Each row of the table is one of 8 crystals that contain phosphorus, with its volume per atom and density as obtained from PBE calculations in VASP 6.6.1.

```
crystal,structure,volume per atom (Å³),density (g/cm³)
Ga6SbPS4,C2/m,19.46,4.972
K5Sr2P3,Fmmm,34.38,2.239
Al2Ga4AsP2N3,C2,15.76,4.494
B4Sb2AsP,Pm,15.44,5.279
Ag3PO4,P-43n,14.19,6.123
Al2Ga2SbAs2P,Amm2,24.47,4.208
Al4Sb3P,Amm2,27.68,3.781
YNi2P2,I4/mmm,14.15,6.295
```

Looking at the density column, YNi2P2 comes out on top with 6.295 g/cm³ and K5Sr2P3 at the bottom with 2.239 g/cm³. Across most of the table, the crystals with a higher density are the ones with a smaller volume per atom. One exception is Ga6SbPS4 compared with Al2Ga4AsP2N3: its density is higher, 4.972 g/cm³ against 4.494 g/cm³, but its volume per atom of 19.46 Å³ is larger than the 15.76 Å³ of Al2Ga4AsP2N3. That Ga6SbPS4 is denser than Al2Ga4AsP2N3 while having the larger volume per atom follows from the masses involved. The mean atomic mass is 58 u for Ga6SbPS4 and 43 u for Al2Ga4AsP2N3, and because density is mean atomic mass over volume per atom, the heavier atoms of Ga6SbPS4 make it the denser one.

Because volumes from PBE are usually slightly larger than measured, the resulting densities tend to be slightly too low.